The table below lists the mean nearest-neighbour distance and density of 17 crystals that contain niobium, all calculated with HSE12s in the unnamed code.

\begin{tabular}{lrrr}
\hline
crystal & structure & mean nearest-neighbour distance (Å) & density (g/cm³) \\
\hline
Nb2C & P-31m & 2.1724 & 8.0 \\
TaNb7N8 & P-6m2 & 2.1860 & 9.4 \\
Nb2Cr3Mo & R-3m & 2.5954 & 8.5 \\
NbCr2 & cubic Laves & 2.5611 & 8.1 \\
NbW2Si6 & C222 & 2.5360 & 8.6 \\
ZrNbN2 & P4/mmm & 2.2303 & 7.9 \\
NbS & NiAs type & 2.5025 & 6.8 \\
NbN & rock salt & 2.1842 & 8.5 \\
NbMo2 & cubic Laves & 2.7612 & 9.4 \\
NbMo2Si6 & C222 & 2.5304 & 6.2 \\
TaNbGe & I4/mmm & 2.6569 & 11.2 \\
TiNbSi4 & F222 & 2.5276 & 5.0 \\
Nb3In & P4/mmm & 2.8596 & 8.7 \\
Ta5Nb3N8 & Amm2 & 2.1885 & 12.9 \\
NbN & NiAs type & 2.1907 & 8.6 \\
NbMoAs4 & P2/m & 2.5517 & 7.9 \\
Ta7NbN8 & P-6m2 & 2.1916 & 14.7 \\
\hline
\end{tabular}

Ta7NbN8 tops the list for density with 14.7 g/cm³, while TiNbSi4 comes last with 5.0 g/cm³. Knowing the mean nearest-neighbour distance of a crystal here says little about its density.